Crystals with the rock-salt structure: formation energy, density and mean nearest-neighbour distance

The rows hold 9 crystals with the rock-salt structure. Their formation energy, density and mean nearest-neighbour distance are calculated values, obtained with SCAN+rVV10 in VASP. The mean atomic masses need no calculation. The formulas fix them.

```json
[
  {"crystal": "SrO", "formation energy (eV/atom)": -3.0904, "density (g/cm³)": 5.04, "mean atomic mass (u)": 51.81, "mean nearest-neighbour distance (Å)": 2.574},
  {"crystal": "FeO", "formation energy (eV/atom)": -1.3240, "density (g/cm³)": 6.23, "mean atomic mass (u)": 35.92, "mean nearest-neighbour distance (Å)": 2.124},
  {"crystal": "PbS", "formation energy (eV/atom)": -0.6236, "density (g/cm³)": 7.62, "mean atomic mass (u)": 119.63, "mean nearest-neighbour distance (Å)": 2.966},
  {"crystal": "CdSe", "formation energy (eV/atom)": -0.5842, "density (g/cm³)": 6.99, "mean atomic mass (u)": 95.69, "mean nearest-neighbour distance (Å)": 2.833},
  {"crystal": "NiS", "formation energy (eV/atom)": -0.3681, "density (g/cm³)": 5.85, "mean atomic mass (u)": 45.38, "mean nearest-neighbour distance (Å)": 2.344},
  {"crystal": "FeS", "formation energy (eV/atom)": -0.3281, "density (g/cm³)": 4.77, "mean atomic mass (u)": 43.95, "mean nearest-neighbour distance (Å)": 2.483},
  {"crystal": "NiSe", "formation energy (eV/atom)": -0.1674, "density (g/cm³)": 7.67, "mean atomic mass (u)": 68.83, "mean nearest-neighbour distance (Å)": 2.461},
  {"crystal": "FeSe", "formation energy (eV/atom)": -0.0197, "density (g/cm³)": 6.36, "mean atomic mass (u)": 67.41, "mean nearest-neighbour distance (Å)": 2.601},
  {"crystal": "AsS", "formation energy (eV/atom)": 0.1522, "density (g/cm³)": 4.77, "mean atomic mass (u)": 53.49, "mean nearest-neighbour distance (Å)": 2.650}
]
```

No crystal in the table exceeds PbS in mean nearest-neighbour distance, at 2.966 Å. None falls below FeO, at 2.124 Å. Where the mean atomic mass is higher, the mean nearest-neighbour distance is mostly larger too.

One exception is NiSe. Its mean atomic mass is higher than that of SrO, 68.83 u against 51.81 u. Yet its mean nearest-neighbour distance is smaller, 2.461 Å against 2.574 Å. Replacing one element by the next in its group gives FeO 2.124 Å, FeS 2.483 Å, FeSe 2.601 Å. The mean nearest-neighbour distance increases each time.